**Calculated density, formation energy and volume per atom, crystals of space group Imm2**

This data set holds 6 crystals of space group Imm2 with their density, formation energy and volume per atom, all calculated with MACE-MPA-0 using MACE 0.3.16.

```
crystal     density (g/cm³)  formation energy (eV/atom)  volume per atom (Å³)
Al2GaAs3              4.106                      −0.442                 23.49
La2Al2GaAs            5.608                      −0.750                 23.51
Ga3AsN2               5.764                      −0.209                 14.99
Al2CoNi2              6.361                      −0.277                 12.02
PtWSe2S2              7.604                      −0.375                 21.87
LuAlGaN3              8.228                      −0.978                 10.55
```

The formation energy ranged from −0.978 eV/atom for LuAlGaN3 to −0.209 eV/atom for Ga3AsN2. Across these crystals, the density and the formation energy varied without any clear relation to each other.